The table below lists the minimum direct gap, ionisation energy and surface energy of 12 films that contain tellurium, calculated with PBEsol in VASP 6.6.1.

```
crystal             crystal structure    film  minimum direct gap (eV)  ionisation energy (eV)  surface energy (J/m²)
HgZnTe2(11-20)                    R3m   4.4 Å                    1.736                     5.2                  0.188
Zn2CdHg3Te6(010)                   Cm  13.4 Å                    0.947                     5.1                  0.189
Zn2CdTe2Se(11-20)                P3m1   8.5 Å                    1.598                     5.4                  0.228
Zn5Te2Se2S(11-20)                 R3m   4.1 Å                    2.491                     5.6                  0.266
Cd5HgTe3Se3(010)                   Cm  20.0 Å                    0.521                     5.2                  0.269
MgCd4Te2Se3(11-20)                R3m   4.4 Å                    2.102                     5.7                  0.269
Mg3HgTe2S2(11-20)                P3m1   4.3 Å                    2.609                     5.9                  0.282
AgInTe2(11-20)                    R3m   4.4 Å                    0.996                     4.7                  0.288
Cd2TeSe(100)                   P4/nmm   4.2 Å                    0.521                     4.7                  0.338
Zn5Te3Se2(11-20)                  R3m   6.3 Å                    1.806                     5.4                  0.347
GeBi2Te2Se2(10-11)               R-3m   3.6 Å                    0.322                     4.5                  0.385
YCuTe2(11-20)                    P3m1   8.6 Å                    1.196                     4.7                  0.552
```

The ionisation energy ranges from 4.5 eV for GeBi2Te2Se2(10-11) to 5.9 eV for Mg3HgTe2S2(11-20). On the whole, the minimum direct gap is larger where the ionisation energy is higher. Cd5HgTe3Se3(010) departs from this tendency: its ionisation energy is higher than that of YCuTe2(11-20) (5.2 eV against 4.7 eV), yet its minimum direct gap is smaller (0.521 eV against 1.196 eV).